For 6 crystals of space group P3_221, the volume per atom and density shown below come from calculations with PBEsol, run in the unnamed plane-wave code. No calculation was needed for the mean atomic mass, which the formula determines.

```json
[
  {"crystal": "SiO2", "mean atomic mass (u)": 20.0, "volume per atom (Å³)": 12.8, "density (g/cm³)": 2.59},
  {"crystal": "S", "mean atomic mass (u)": 32.1, "volume per atom (Å³)": 24.0, "density (g/cm³)": 2.22},
  {"crystal": "Se", "mean atomic mass (u)": 79.0, "volume per atom (Å³)": 24.3, "density (g/cm³)": 5.41},
  {"crystal": "HgS", "mean atomic mass (u)": 116.3, "volume per atom (Å³)": 23.3, "density (g/cm³)": 8.30},
  {"crystal": "Te", "mean atomic mass (u)": 127.6, "volume per atom (Å³)": 32.1, "density (g/cm³)": 6.60},
  {"crystal": "HgTe", "mean atomic mass (u)": 164.1, "volume per atom (Å³)": 29.9, "density (g/cm³)": 9.13}
]
```

- By and large, the higher the mean atomic mass, the higher the density.
- The tendency has exceptions, among them S and SiO2. Although the mean atomic mass of S is higher, at 32.1 u against 20.0 u, its density is lower: 2.22 g/cm³ against 2.59 g/cm³.
- Why would S be less dense than SiO2 when its atoms are heavier? Its volume per atom is 24.0 Å³, against 12.8 Å³ for SiO2, and that accounts for the difference.
- HgTe tops the list for density with 9.13 g/cm³, while S comes last with 2.22 g/cm³.